Debye temperature, elastic constant C11, volume per atom and Poisson's ratio for crystals of space group R3m

The table lists Debye temperature, elastic constant C11, volume per atom and Poisson's ratio for 10 crystals of space group R3m, calculated with PET-MAD-S 1.6 in UPET.

```
crystal     elastic Debye temperature (K)  C11 (GPa)  volume per atom (Å³)  Poisson's ratio
CsRbSI3Br3                            115         20                 37.47             0.28
Hg5Te3Se2                             120         60                 33.23             0.38
AgAuSn                                143         79                 20.40             0.40
AlGa2InSb4                            234         84                 30.57             0.27
CdPbP2                                212         90                 27.18             0.32
Mg3Pb5SeS7                            265         93                 23.53             0.27
In5As3P2                              246        100                 27.31             0.31
ZnAlAsS                               372        124                 21.36             0.27
Al2Ga2InP5                            415        141                 21.41             0.26
Si7C3                                 739        211                 13.43             0.24
```

As elastic constant C11 rises, volume per atom mostly falls. Compare In5As3P2 with AgAuSn. With 100 GPa, In5As3P2 has the higher elastic constant C11 (against 79 GPa), yet its volume per atom of 27.31 Å³ is larger than the 20.40 Å³ of AgAuSn. The largest volume per atom belongs to CsRbSI3Br3 (37.47 Å³), the smallest to Si7C3 (13.43 Å³). Calculations of this kind leave open whether all these crystals can be made. Some of them exist only on paper.